## Calculated density of states near the Fermi level and work function of films that contain hafnium

Below are calculated values of density of states near the Fermi level and work function for 11 films that contain hafnium. The calculations used PBEsol in SIESTA 5.4.2.

| crystal | crystal structure | film | DOS within 0.2 eV of the Fermi level (states/eV per atom) | work function (eV) |
|---|---|---|---|---|
| HfVO4(010) | – | 13 Å, O at the surface | 0.50 | 5.001 |
| HfAlRu2(110) | – | 9 Å, Al at the surface | 0.57 | 4.477 |
| HfMoSi(001) | Pnma | 16.3 Å | 0.51 | 4.040 |
| HfTi2(100) | – | 7 Å, Ti at the surface | 1.82 | 4.019 |
| HfMoN2(11-20) | P-6m2 | 7.4 Å | 0.66 | 3.635 |
| HfPtGe2(010) | Pmn2_1 | 11.5 Å | 0.53 | 3.625 |
| Hf4NiP(101) | P4/mcc | 6.0 Å | 1.00 | 3.273 |
| Hf2TiN3(001) | Immm | 4.7 Å | 0.72 | 3.187 |
| HfTiN(010) | Cmmm | 11.2 Å | 0.82 | 3.088 |
| HfNbO4(100) | I-4m2 | 6.0 Å | 0.45 | 3.029 |
| Zr2HfN3(110) | I4/mmm | 4.5 Å | 0.39 | 1.942 |

The highest density of states near the Fermi level here is 1.82 states/eV per atom, for HfTi2(100). The lowest is 0.39 states/eV per atom, for Zr2HfN3(110). The density of states near the Fermi level and the work function show no clear relation in this table. The 3 crystals that contain titanium have a mean density of states near the Fermi level of 1.12 states/eV per atom. The others have a mean of 0.58 states/eV per atom.